### Calculated outward shift of the neighbours, gap between filled and empty levels and maximum shift of a host atom for point defects in crystals that contain selenium

The table below lists the outward shift of the neighbours, gap between filled and empty levels and maximum shift of a host atom of 7 point defects in crystals that contain selenium, calculated with optB88-vdW in CP2K 2026.2.

```
crystal,crystal structure,defect,mean outward shift of neighbours (Å),gap between filled and empty levels (eV),max. shift of a host atom (Å)
Sb2TeSe2,R3m,"Sb vacancy (next to 3 Se and 3 Te), cell of 34 atoms",-0.010,0.00,0.152
W2Te2SeS,P3m1,"W vacancy (next to 3 S and 3 Te), cell of 23 atoms",0.006,0.00,0.352
GeSn2Te2Se,P3m1,"Sn-on-Se antisite, cell of 24 atoms",-0.010,0.00,0.104
Pb4TeSe3,Cmmm,"Se-on-Pb antisite (next to 4 Se and 2 Te), cell of 32 atoms",-0.003,0.04,0.292
W3MoTe3Se5,P3m1,"Te vacancy (site 1 of 3), cell of 35 atoms",-0.228,0.10,0.274
PtSn3Se8,P2/m,"Se vacancy (site 3 of 4), cell of 23 atoms",0.038,0.33,0.603
WMoSe4,P-6m2,"Se vacancy (next to 3 Mo), −1.6% biaxial strain in the (0001) plane, cell of 23 atoms",-0.059,0.38,0.073
```

- Crystals with a larger maximum shift of a host atom tend to have a larger outward shift of the neighbours as well, although the relation is not strict.
- Against this tendency, the Te vacancy in W3MoTe3Se5 has a larger maximum shift of a host atom than the Sn-on-Se antisite in GeSn2Te2Se (0.274 Å and 0.104 Å) but a smaller outward shift of the neighbours (-0.228 Å and -0.010 Å).
- Of all crystals listed, the Se vacancy in PtSn3Se8 shows the largest maximum shift of a host atom (0.603 Å). At the other end of the range stands the Se vacancy in WMoSe4, with 0.073 Å.